We calculate the band gaps of 13 crystals that contain chlorine with r2SCAN+D3(BJ) in VASP and collect the values in the table below. We take the crystal structures from an earlier relaxation with PBE. The mean atomic mass does not come from the calculations. It follows from the formula.

```json
[
  {"crystal": "LiGaAsCl (I2_12_12_1)", "mean atomic mass (u)": 46.8, "band gap (eV)": 1.49},
  {"crystal": "NaLiICl (R3m)", "mean atomic mass (u)": 48.1, "band gap (eV)": 4.01},
  {"crystal": "CsCdI2Cl (Pmmm)", "mean atomic mass (u)": 106.9, "band gap (eV)": 2.15},
  {"crystal": "KNaLi2I2Cl2 (R3m)", "mean atomic mass (u)": 50.1, "band gap (eV)": 4.07},
  {"crystal": "CuAuCl2 (P4/mmm)", "mean atomic mass (u)": 82.9, "band gap (eV)": 0.51},
  {"crystal": "Li4BrCl3 (R-3m)", "mean atomic mass (u)": 26.8, "band gap (eV)": 5.90},
  {"crystal": "CuAg3Br2Cl2 (R-3m)", "mean atomic mass (u)": 77.2, "band gap (eV)": 0.43},
  {"crystal": "Li4AgCl5 (R-3m)", "mean atomic mass (u)": 31.3, "band gap (eV)": 3.75},
  {"crystal": "K2CuBiCl6 (Fm-3m)", "mean atomic mass (u)": 56.3, "band gap (eV)": 1.17},
  {"crystal": "KLiICl (R3m)", "mean atomic mass (u)": 52.1, "band gap (eV)": 4.29},
  {"crystal": "Li2ClF (P4/mmm)", "mean atomic mass (u)": 17.1, "band gap (eV)": 7.36},
  {"crystal": "CuAgCl2 (P4/mmm)", "mean atomic mass (u)": 60.6, "band gap (eV)": 0.49},
  {"crystal": "CsKTeCl6 (F-43m)", "mean atomic mass (u)": 56.9, "band gap (eV)": 2.89}
]
```

In most pairs of crystals, the one with the larger band gap has the lower mean atomic mass. CsCdI2Cl and CuAgCl2 go against this tendency: CsCdI2Cl has the larger band gap (2.15 eV against 0.49 eV), yet its mean atomic mass is higher (106.9 u against 60.6 u). Of the crystals, 4 contain copper. Their mean band gap is 0.65 eV, compared with 3.99 eV for the rest. Of all entries, Li2ClF reaches the largest band gap (7.36 eV), while CuAg3Br2Cl2 stays at the smallest (0.43 eV).